The table below lists the change in volume per atom and distance to the site's neighbours of 9 fluorine-doped crystals, as I calculated them with LDA in VASP 6.6.1.

| crystal | crystal structure | defect | change in volume (%) | mean distance to neighbours (Å) |
|---|---|---|---|---|
| FeH2SO5 | C2/c | F-doped, cell of 36 atoms | -4.12 | 1.260 |
| Ca4P2O | Fmmm | F-doped, +1.5% biaxial strain in the (110) plane, cell of 35 atoms | 0.05 | 2.257 |
| La3YO6 | P3m1 | F-doped, cell of 30 atoms | 0.25 | 2.758 |
| ZrHfN2 | P-6m2 | F-doped, cell of 36 atoms | 0.69 | 2.350 |
| MgSiO3 | C2/m | F-doped, cell of 30 atoms | 1.80 | 1.877 |
| MgZn3O4 | Amm2 | F-doped, cell of 32 atoms | 1.92 | 2.148 |
| Ag2O | Pn-3m | F-doped, cell of 24 atoms | 2.92 | 2.157 |
| SbPO5 | C2/c | F-doped, cell of 28 atoms | 3.47 | 1.578 |
| Rb3TaO8 | I-42m | F-doped, cell of 24 atoms | 5.32 | 2.034 |

There is no clear tendency linking the distance to the site's neighbours with the change in volume per atom among these crystals. In this table the largest change in volume per atom belongs to F-doped Rb3TaO8, with 5.32 %, and the smallest change in volume per atom to F-doped FeH2SO5, with -4.12 %.